Formation energy, shear modulus and Poisson's ratio of crystals that contain iridium

The table lists the formation energy, shear modulus and Poisson's ratio of 20 crystals that contain iridium, calculated with HSE06 in the unnamed code.

```
crystal              formation energy (eV/atom)  shear modulus (GPa)  Poisson's ratio
Co2IrSn3 (Cmmm)                           −0.02                   85           0.2697
CoIr2Sn3 (Cmmm)                           −0.18                   87           0.2791
Ir3Ge (I4/mcm)                            −0.22                  138           0.3131
ZrMnIrGe (F-43m)                          −0.27                  106           0.2877
Ti2Co3Ir3 (R-3m)                          −0.28                  164           0.2552
HfMnIrGe (F-43m)                          −0.28                  109           0.2883
IrSn (P6/mmm)                             −0.30                   90           0.2871
Ti2Co3PtIr2 (C2/m)                        −0.34                  169           0.2405
Ta2IrW (Heusler)                          −0.39                  134           0.2960
AlNiCuIr (Pmmm)                           −0.45                   90           0.3111
IrGe (Pnma)                               −0.45                   60           0.3538
Ta6RhIr (Pm-3)                            −0.52                  135           0.2740
Ta3Ir (Pm-3n)                             −0.61                  145           0.2684
TiAl5Ir (P4/mmm)                          −0.63                   72           0.2651
Ta2Al3Ir (P6_3/mmc)                       −0.69                  119           0.2544
NiIrSi2 (Pmc2_1)                          −0.70                  101           0.2924
SrIrAs (P6_3/mmc)                         −0.74                   38           0.3167
LiIr2Si (Heusler)                         −0.85                  150           0.2595
IrRuO4 (I4_1md)                           −0.88                  119           0.3308
InIrO4 (I4_1md)                           −0.91                   72           0.3507
```

No clear trend links the formation energy to the Poisson's ratio here.